This table gives calculated values of the electron affinity and minimum direct gap for 6 films with (11-20) faces that contain nitrogen. The calculations used PBEsol and were carried out in Quantum ESPRESSO 7.5.

| crystal | crystal structure | film | electron affinity (eV) | minimum direct gap (eV) |
|---|---|---|---|---|
| InBSbN(11-20) | P3m1 | 3.6 Å | 3.856 | 0.696 |
| Ga3As2N(11-20) | P3m1 | 5.6 Å | 4.456 | 0.729 |
| MgGeN2(11-20) | R3m | 6.4 Å | 4.083 | 1.009 |
| Al5AsP2N2(11-20) | R3m | 7.1 Å | 3.962 | 1.372 |
| AlInSbN(11-20) | P3m1 | 3.9 Å | 3.640 | 1.507 |
| Al3Ga2B5N10(11-20) | – | 7 Å, Ga at the surface | 3.220 | 2.080 |

Of all the entries, Al3Ga2B5N10(11-20) shows the largest minimum direct gap (2.080 eV), while InBSbN(11-20) shows the smallest minimum direct gap (0.696 eV). Crystals with a larger electron affinity generally have a smaller minimum direct gap, although the relation is not strict. One deviation concerns MgGeN2(11-20) and InBSbN(11-20). The electron affinity is larger for MgGeN2(11-20), at 4.083 eV against 3.856 eV, but the minimum direct gap of MgGeN2(11-20), 1.009 eV, is larger than that of InBSbN(11-20), 0.696 eV. Among the crystals in the table, 3 contain aluminium. Their mean minimum direct gap is 1.653 eV, compared with 0.811 eV for the remainder.